**Crystals that contain platinum, calculated maximum atomic spin moment and formation energy**

The table below lists the maximum atomic spin moment and formation energy of 8 crystals that contain platinum, calculated with LDA in Quantum ESPRESSO 7.5. No calculation was needed for the mean atomic mass, which is given by the formula. These results say nothing about whether every crystal listed can actually be made. Some of them exist only on paper.

```
crystal,structure,mean atomic mass (u),max. spin moment of an atom (μB),formation energy (eV/atom)
CoNi6Pt7,C2/m,127,1.9,-0.0768
Ni2Pt,I4/mmm,104,0.7,-0.0191
CoNi4Pt2Ru,Pmmm,98,1.7,0.0231
Co3Ni3Pt2,P-4m2,93,1.7,-0.0485
FeCoNi4Pt2,Pmmm,92,2.8,-0.0801
Ni6Pt,C2/m,78,0.7,-0.0002
Fe2Ni9Pt,P4/mmm,70,2.7,-0.0617
MnFe2Ni8Pt,Pmmm,69,3.0,-0.0783
```

As a rule, the formation energy tends to be lower where the maximum atomic spin moment is larger. Against the tendency, the formation energy of CoNi4Pt2Ru is higher than that of Ni2Pt (0.0231 eV/atom against −0.0191 eV/atom), even though CoNi4Pt2Ru has the larger maximum atomic spin moment (1.7 μB against 0.7 μB). Splitting the table helps here: 3 crystals contain iron, with a mean formation energy of −0.0734 eV/atom, while the other crystals average −0.0243 eV/atom. The formation energy ranges from −0.0801 eV/atom for FeCoNi4Pt2 to 0.0231 eV/atom for CoNi4Pt2Ru.